For this numerical experiment the band gaps of 10 crystals that contain oxygen were calculated with RPBE, using VASP, and the results are collected in the following table. The structures used here were not relaxed in the present calculations but had previously been relaxed with PBE. The column giving the mean atomic mass is determined by the formula of each crystal rather than by the calculations.

| crystal | structure | mean atomic mass (u) | band gap (eV) |
|---|---|---|---|
| ZnCdO2 | Cm | 52.45 | 0.192 |
| ZnGe3O4 | Cmmm | 43.41 | 0.000 |
| NaReO4 | I4_1/a | 45.53 | 3.783 |
| SrTiO3 | cubic perovskite | 36.70 | 1.821 |
| ScGaO3 | R3c | 32.54 | 3.720 |
| ZrMoH2O6 | R-3 | 28.52 | 1.510 |
| AgReO4 | I4_1/a | 59.68 | 2.499 |
| BaCaZr2O6 | P4/mmm | 45.59 | 3.277 |
| LiReO4 | Fd-3m | 42.86 | 4.108 |
| Ba2TaBiO6 | R-3 | 76.06 | 2.625 |

Of all the crystals listed, LiReO4 shows the largest band gap (4.108 eV) and ZnGe3O4 the smallest (0.000 eV). Comparing the band gap with the mean atomic mass, we find no consistent pattern in these data. Averaged over the 3 crystals that contain rhenium, the band gap comes to 3.463 eV, compared with 1.878 eV for the others.